For 6 films that contain fluorine, the ionisation energy, band gap and electron affinity were calculated with LDA in CP2K 2026.2 and collected in the table below. Relaxed structures were taken from prior PBE calculations.

```
crystal	crystal structure	film	ionisation energy (eV)	band gap (eV)	electron affinity (eV)
MgZnF4(100)	P-42_1m	4.7 Å	9.31	4.5	4.76
CaZnF4(001)	I4_1/a	8.4 Å	8.68	4.8	3.92
CsRbGeF6(110)	F-43m	12.7 Å	8.36	5.6	2.75
LaOF(110)	half-Heusler	8.2 Å	5.23	4.0	1.22
Na4H3F(110)	P4/mmm	9.6 Å	4.60	3.5	1.15
K2MgMnF6(110)	C2/m	9.3 Å	4.03	2.2	1.84
```

In most pairs of crystals, the one with the higher ionisation energy also had the larger electron affinity. An example that did not follow was LaOF(110) against K2MgMnF6(110). The ionisation energy was 5.23 eV for LaOF(110) and 4.03 eV for K2MgMnF6(110), yet the electron affinity of LaOF(110) (1.22 eV) was smaller than that of K2MgMnF6(110) (1.84 eV). The ionisation energy was highest for MgZnF4(100) and lowest for K2MgMnF6(110), with values of 9.31 eV and 4.03 eV.